Calculated values (PET-OMat-S, UPET 0.3.1) of the defect formation energy, maximum shift of a host atom and outward shift of the neighbours for 10 tantalum vacancies in crystals that contain nitrogen follow.

```
crystal,crystal structure,defect,defect formation energy (eV),max. shift of a host atom (Å),mean outward shift of neighbours (Å)
Ta6CN2,P312,"Ta vacancy, cell of 26 atoms",3.3,0.12,0.02
TaW2N3,R32,"Ta vacancy, cell of 23 atoms",0.5,0.06,0.04
TaNbN2,P-3m1,"Ta vacancy, cell of 31 atoms",1.0,0.07,0.04
TaN,P-62m,"Ta vacancy (3-fold site), cell of 35 atoms",3.2,0.07,0.06
TaWMoN3,P3m1,"Ta vacancy, cell of 23 atoms",0.6,0.09,0.07
TaNb3N4,Pmm2,"Ta vacancy, cell of 31 atoms",1.5,0.11,0.09
Ta2Nb2CN3,P3m1,"Ta vacancy (next to 6 N), cell of 31 atoms",3.7,0.13,0.10
TaNb2N3,P-62m,"Ta vacancy, cell of 35 atoms",2.9,0.13,0.11
Ta5NbN6,Cm,"Ta vacancy (site 3 of 4), cell of 23 atoms",3.4,0.16,0.11
Ta2CN,P3m1,"Ta vacancy (next to 3 C and 1 N), cell of 35 atoms",3.0,0.32,0.13
```

Maximum shift of a host atom ranges from 0.06 Å for the Ta vacancy in TaW2N3 to 0.32 Å for the Ta vacancy in Ta2CN. The tendency is clear but not strict: a larger maximum shift of a host atom usually means a larger outward shift of the neighbours. The Ta vacancy in Ta6CN2 and the Ta vacancy in TaN do not fit. The maximum shift of a host atom is larger for the Ta vacancy in Ta6CN2 (0.12 Å against 0.07 Å), while the outward shift of the neighbours of the Ta vacancy in Ta6CN2 is smaller (0.02 Å against 0.06 Å). Averaged over the 3 crystals that contain carbon, the maximum shift of a host atom is 0.19 Å. For the remaining crystals it is 0.10 Å.